# Films with (11-20) faces: ionisation energy, surface energy, band gap and electron affinity

This memo covers 13 films with (11-20) faces. For each, ionisation energy, surface energy, band gap and electron affinity were calculated with PBEsol, using Quantum ESPRESSO.

| crystal | crystal structure | film | ionisation energy (eV) | surface energy (J/m²) | band gap (eV) | electron affinity (eV) |
|---|---|---|---|---|---|---|
| GeSb2Se4(11-20) | R-3m | 7.6 Å | 4.807 | 0.10 | 0.583 | 4.22 |
| CdPbSeS(11-20) | R3m | 4.1 Å | 5.129 | 0.25 | 1.788 | 3.34 |
| MgZnCd3Te5(11-20) | R3m | 9.0 Å | 5.379 | 0.27 | 1.660 | 3.72 |
| Cd3TeSe2(11-20) | P3m1 | 8.8 Å | 5.525 | 0.28 | 1.293 | 4.23 |
| GaInBiSb(11-20) | R3m | 4.5 Å | 4.654 | 0.33 | 0.876 | 3.78 |
| GaIn2AsN2(11-20) | P3m1 | 7.2 Å | 4.745 | 0.39 | 0.264 | 4.48 |
| LiScS2(11-20) | P-6m2 | 17.4 Å | 5.033 | 0.43 | 1.197 | 3.84 |
| InTlS2(11-20) | P6_3/mmc | 9.6 Å | 4.681 | 0.45 | 0.694 | 3.99 |
| Ga4InSbAs4(11-20) | R3m | 8.3 Å | 4.852 | 0.56 | 0.848 | 4.00 |
| BiP(11-20) | R3m | 6.1 Å | 4.611 | 0.64 | 0.263 | 4.35 |
| AlGa2SbP2(11-20) | P3m1 | 6.0 Å | 5.134 | 0.72 | 0.190 | 4.94 |
| La2ZnNiO6(11-20) | R-3 | 5.5 Å | 6.031 | 1.13 | 0.314 | 5.72 |
| AlGaIn2N4(11-20) | R3m | 8.3 Å | 5.202 | 1.46 | 0.624 | 4.58 |

The trend is positive. Crystals whose electron affinity is larger usually show a higher surface energy. GeSb2Se4(11-20) and GaInBiSb(11-20) do not fit. With 4.22 eV against 3.78 eV, GeSb2Se4(11-20) has the larger electron affinity. Its surface energy, 0.10 J/m², is nonetheless lower than that of GaInBiSb(11-20), 0.33 J/m². Cd3TeSe2(11-20) and LiScS2(11-20) are another exception. Cd3TeSe2(11-20) has the larger electron affinity (4.23 eV against 3.84 eV), but its surface energy is lower (0.28 J/m² against 0.43 J/m²). The surface energy ranges from 0.10 J/m² for GeSb2Se4(11-20) to 1.46 J/m² for AlGaIn2N4(11-20). Mean surface energy: 0.21 J/m² for the 3 crystals that contain selenium, 0.64 J/m² for the rest.